# Tabulated minimum direct gap, effective electron mass and density for crystals of space group Cc

For 13 crystals of space group Cc, the minimum direct gap, effective electron mass and density were calculated with PBE in VASP 6.6.1, and the results are collected in the following table.

| crystal | minimum direct gap (eV) | electron mass (mₑ) | density (g/cm³) |
|---|---|---|---|
| NbBiO5 | 0.7 | 0.7 | 6.8 |
| Si2PbN4 | 1.0 | 0.2 | 6.3 |
| NbSbO5 | 2.1 | 0.8 | 5.7 |
| SiGeSnTe6 | 0.5 | 0.5 | 5.4 |
| GaCuSeS | 0.4 | 0.1 | 4.9 |
| NbAsO5 | 2.0 | 0.8 | 4.7 |
| AlAgSeS | 1.5 | 0.2 | 4.4 |
| Si2GeN4 | 3.3 | 0.4 | 4.2 |
| Ge2CSO | 1.6 | 0.4 | 3.7 |
| Al2Se3 | 2.0 | 0.2 | 3.7 |
| SiGeN2O | 3.7 | 0.4 | 3.7 |
| ZrSiN2O | 3.3 | 2.3 | 3.5 |
| GeO2 | 3.3 | 0.5 | 3.4 |

As a rule, though not without exceptions, the crystals with the higher densities are those with the smaller minimum direct gaps. An exception is provided by NbSbO5 and AlAgSeS. The density is higher for NbSbO5, at 5.7 g/cm³ compared with 4.4 g/cm³, yet the minimum direct gap of NbSbO5 is larger, at 2.1 eV compared with 1.5 eV. A similar exception is presented by Si2PbN4 relative to GaCuSeS. The density of Si2PbN4 is higher (6.3 g/cm³ against 4.9 g/cm³), while its minimum direct gap is larger, with 1.0 eV compared with 0.4 eV.